## Computed ionisation energy, electron affinity and band gap of films that contain tellurium

The following ionisation energy, electron affinity and band gap of 9 films that contain tellurium were calculated with CP2K at the PBE level. All crystal structures are those relaxed with PBEsol before the present runs.

```
crystal            crystal structure    film  ionisation energy (eV)  electron affinity (eV)  band gap (eV)
Pb3TeSeS(11-20)                 P3m1   8.7 Å                     4.7                   3.599           1.08
SnPbTeSe(11-20)                  R3m   6.6 Å                     4.3                   3.971           0.34
CdPb3Te4(11-20)                 R-3m   9.0 Å                     4.4                   3.592           0.76
Ge4Sn2Te3Se3(010)                 Cm  18.8 Å                     4.4                   4.060           0.33
LiScTe4(001)                  P2_1/c   7.0 Å                     4.8                   4.186           0.59
Ge3Te2S(010)                      Cm   8.1 Å                     4.7                   3.930           0.81
Zn2TeSe(100)                  Pmn2_1   8.3 Å                     5.4                   3.268           2.16
TlBiTe2(11-20)                  R-3m   4.5 Å                     4.6                   3.640           0.97
GeSnTe2(010)                      Cm   8.6 Å                     4.5                   4.037           0.51
```

The band gap of Zn2TeSe(100), 2.16 eV, is the largest band gap listed, while that of Ge4Sn2Te3Se3(010), 0.33 eV, is the smallest band gap. Where the band gap is larger, the electron affinity is mostly smaller. The tendency does not hold for LiScTe4(001) and SnPbTeSe(11-20). With a larger band gap (0.59 eV against 0.34 eV), LiScTe4(001) still has a larger electron affinity (4.186 eV against 3.971 eV). TlBiTe2(11-20) and CdPb3Te4(11-20) likewise break the trend. The band gap of TlBiTe2(11-20) is larger, at 0.97 eV compared with 0.76 eV, whereas its electron affinity is larger: 3.640 eV against 3.592 eV for CdPb3Te4(11-20). Averaged over the 3 crystals that contain tin, the band gap is 0.39 eV, compared with 1.06 eV for the rest.